This table holds calculated density and lattice parameter a for 7 crystals of space group Fm-3m that contain tantalum. The method is PBEsol, and the program is VASP. The column with the mean atomic mass needs no calculation. The formula fixes it.

\begin{tabular}{lrrr}
\hline
crystal & mean atomic mass (u) & density (g/cm³) & a (Å) \\
\hline
K2TaNbO6 & 44.80 & 5.87 & 7.97 \\
K2TaCl6 & 52.43 & 3.34 & 9.79 \\
ScTaPb2O6 & 73.63 & 9.17 & 8.11 \\
Ti3Ta & 81.14 & 8.05 & 6.45 \\
Ta3W & 181.67 & 17.63 & 6.49 \\
Ta3Re & 182.26 & 18.20 & 6.43 \\
Ta3Os & 183.27 & 18.53 & 6.40 \\
\hline
\end{tabular}

Crystals with a higher mean atomic mass mostly have a smaller lattice parameter a. Compare K2TaCl6 and K2TaNbO6. The mean atomic mass of K2TaCl6 is higher, 52.43 u against 44.80 u, but its lattice parameter a is larger: 9.79 Å against 7.97 Å. The lattice parameter a ranges from 6.40 Å for Ta3Os up to 9.79 Å for K2TaCl6.